This table collects calculated volume per atom, band gap, minimum optical phonon frequency and maximum zone-centre phonon frequency without LO shift for 12 crystals that contain tellurium. The calculations used PBE and were carried out in Quantum ESPRESSO.

| crystal | structure | volume per atom (Å³) | band gap (eV) | min. optical phonon at Γ (cm⁻¹) | max. phonon at Γ, no LO shift (cm⁻¹) |
|---|---|---|---|---|---|
| RuTe2 | Pnnm | 23.67 | 0.34 | 99.96 | 232 |
| Na2Te | antifluorite | 32.95 | 2.02 | 130.23 | 151 |
| WTeO6 | R-3 | 12.74 | 1.54 | 162.96 | 907 |
| Hg4Te3Se | R3m | 35.44 | 0.00 | 16.72 | 148 |
| Sr2TeO | R-3m | 26.35 | 1.10 | 83.66 | 241 |
| HgTe | wurtzite | 37.05 | 0.00 | 18.30 | 125 |
| Cd2TeSe | R3m | 33.04 | 0.16 | 30.94 | 164 |
| AgInTe2 | P-4m2 | 35.12 | 0.00 | 31.71 | 165 |
| Mg2Cd2TeSe3 | Cm | 29.98 | 1.00 | 35.39 | 277 |
| MgZn3Te4 | Pmm2 | 30.69 | 1.31 | 44.99 | 261 |
| TeS3 | Im-3m | 21.07 | 0.00 | 138.07 | 224 |
| Hg5Te3Se2 | C2 | 34.39 | 0.00 | 20.70 | 151 |

The volume per atom ranges from 12.74 Å³ for WTeO6 to 37.05 Å³ for HgTe. There is an inverse tendency: where the minimum optical phonon frequency is higher, the volume per atom is usually smaller. The tendency does not hold for Na2Te and Sr2TeO. Although Na2Te has a higher minimum optical phonon frequency (130.23 cm⁻¹ against 83.66 cm⁻¹), its volume per atom is larger (32.95 Å³ against 26.35 Å³). Averaged over the 3 crystals that contain mercury, the volume per atom is 35.63 Å³. For the rest of the table the mean is 27.29 Å³.